# Poisson's ratio and mean nearest-neighbour distance of crystals that contain oxygen

Below are 17 crystals that contain oxygen. Their Poisson's ratio and mean nearest-neighbour distance were calculated with rigid-ion Morse. The program was LAMMPS.

| crystal | Poisson's ratio | mean nearest-neighbour distance (Å) |
|---|---|---|
| TiSiO4 (Pmc2_1) | 0.0546 | 1.6620 |
| BaSrZr2O6 (Pmma) | 0.2625 | 2.2362 |
| SnO2 (Pa-3) | 0.2634 | 2.0858 |
| Ca3MgO4 (P4/mmm) | 0.2649 | 2.2669 |
| ZrSi2O6 (C2/c) | 0.2662 | 1.6491 |
| Ca2ZrTiO6 (P4/mmm) | 0.2697 | 2.1139 |
| Zr2FeCuO6 (R3) | 0.2898 | 2.0112 |
| TiSiO4 (Cmmm) | 0.2929 | 1.8408 |
| CaZnO2 (R-3m) | 0.3049 | 2.2026 |
| Mg3ZnSi2O8 (Pmc2_1) | 0.3067 | 1.7337 |
| ZrTiO4 (I-4m2) | 0.3251 | 1.9748 |
| ZrGe2SnO8 (C222) | 0.3266 | 1.9113 |
| ZrTiO4 (R-3m) | 0.3314 | 2.1356 |
| TiSiO4 (I-4) | 0.3567 | 1.6394 |
| MgCo2O3 (Imm2) | 0.3767 | 1.9834 |
| MgZn4O5 (I-4m2) | 0.3846 | 1.9661 |
| LiScO2 (P4_12_12) | 0.3978 | 2.0013 |

Compare the mean nearest-neighbour distance with the Poisson's ratio. No clear pattern appears.

Whether all of these crystals can be made is not answered by such calculations. Some of them have only been studied on paper.